Calculated maximum zone-centre phonon frequency without LO shift, Fermi velocity and mean nearest-neighbour distance are given for 14 crystals that contain nitrogen, using r2SCAN as implemented in VASP.

| crystal | max. phonon at Γ, no LO shift (cm⁻¹) | mean Fermi velocity (×10⁵ m/s) | mean nearest-neighbour distance (Å) |
|---|---|---|---|
| MoN (rock salt) | 107.3 | 5.960 | 2.165 |
| ThN (rock salt) | 359.1 | 7.379 | 2.585 |
| MoN (WC type) | 502.0 | 6.399 | 2.181 |
| Hf2CN (P4/mmm) | 552.8 | 9.657 | 2.285 |
| TaWN2 (P-6m2) | 553.8 | 5.414 | 2.206 |
| TiN (zinc blende) | 562.1 | 5.478 | 1.985 |
| ScTiN2 (P4/mmm) | 602.0 | 6.579 | 2.178 |
| V2N (CdI2 type) | 611.4 | 4.084 | 1.995 |
| VMoN2 (P-3m1) | 621.2 | 4.847 | 2.091 |
| CoN (zinc blende) | 648.0 | 5.022 | 1.827 |
| CsSeN (Amm2) | 874.6 | 3.173 | 2.178 |
| CsNO (Amm2) | 1495.6 | 1.739 | 1.898 |
| MgN2 (I4/mmm) | 1533.2 | 4.457 | 1.551 |
| CdN2 (P6/mmm) | 2375.4 | 3.681 | 1.693 |

Fermi velocities range from 1.739 ×10⁵ m/s for CsNO to 9.657 ×10⁵ m/s for Hf2CN. A higher maximum zone-centre phonon frequency without LO shift mostly goes with a lower Fermi velocity, though not in every case. This does not hold for Hf2CN and MoN (rock salt): Hf2CN has the higher maximum zone-centre phonon frequency without LO shift (552.8 cm⁻¹ against 107.3 cm⁻¹), but its Fermi velocity is higher (9.657 ×10⁵ m/s against 5.960 ×10⁵ m/s). With a maximum zone-centre phonon frequency without LO shift of 552.8 cm⁻¹, Hf2CN is close to TaWN2 (553.8 cm⁻¹). Their Fermi velocities, however, are 9.657 ×10⁵ m/s and 5.414 ×10⁵ m/s.